## Calculated maximum gap near the Fermi level, defect formation energy and maximum shift of a host atom of point defects in crystals that contain gallium

Below are the maximum gap near the Fermi level, defect formation energy and maximum shift of a host atom of 14 point defects in crystals that contain gallium. They were calculated with r2SCAN+D4. The program was the unnamed code.

```
crystal      crystal structure                                      defect  max. gap near the Fermi level (eV)  defect formation energy (eV)  max. shift of a host atom (Å)
Ga4P3N                   P-4m2           P-on-N antisite, cell of 32 atoms                                 1.0                          -0.7                           0.26
GaIn3TeSe3                P3m1         In-on-Ga antisite, cell of 32 atoms                                 0.9                           0.1                           0.21
Ga3In2P3S3                Pmm2            S interstitial, cell of 34 atoms                                 1.8                           0.6                           1.37
AlGaIn2O6                P-6m2           Li interstitial, cell of 31 atoms                                 2.4                           0.9                           0.15
InGaZnO4                  Imma         In-on-Ga antisite, cell of 28 atoms                                 2.4                           0.9                           0.16
Ga8Se5S3                  P3m1           Cu interstitial, cell of 49 atoms                                 1.5                           2.2                           0.22
Al2GaAs2P                 P3m1          P-on-Ga antisite, cell of 24 atoms                                 0.3                           2.8                           0.07
Ga4In3As2P5                 Cm   P vacancy (site 3 of 5), cell of 27 atoms                                 0.2                           3.0                           0.47
AlGaO3                     R3c         Ga-on-Al antisite, cell of 40 atoms                                 4.8                           3.2                           0.06
Ga3InS4                   P3m1  Ga vacancy (site 1 of 3), cell of 31 atoms                                 1.0                           3.7                           0.71
Ga7As3P4                    R3            P interstitial, cell of 43 atoms                                 1.1                           3.8                           0.99
Al3GaP4                  P-43m                 P vacancy, cell of 31 atoms                                 1.3                           4.7                           0.21
AlGa3O6                     R3   O vacancy (site 2 of 2), cell of 39 atoms                                 3.2                           5.8                           0.47
AlGa3In2N6                P3m1  In vacancy (site 1 of 2), cell of 35 atoms                                 0.2                           6.0                           0.17
```

Knowing the maximum shift of a host atom of a crystal here says little about its defect formation energy. The In vacancy in AlGa3In2N6 has the highest defect formation energy in the table, at 6.0 eV. The P-on-N antisite in Ga4P3N has the lowest, at -0.7 eV.

The defect energies are for neutral defects. The atoms involved are exchanged with the pure elements.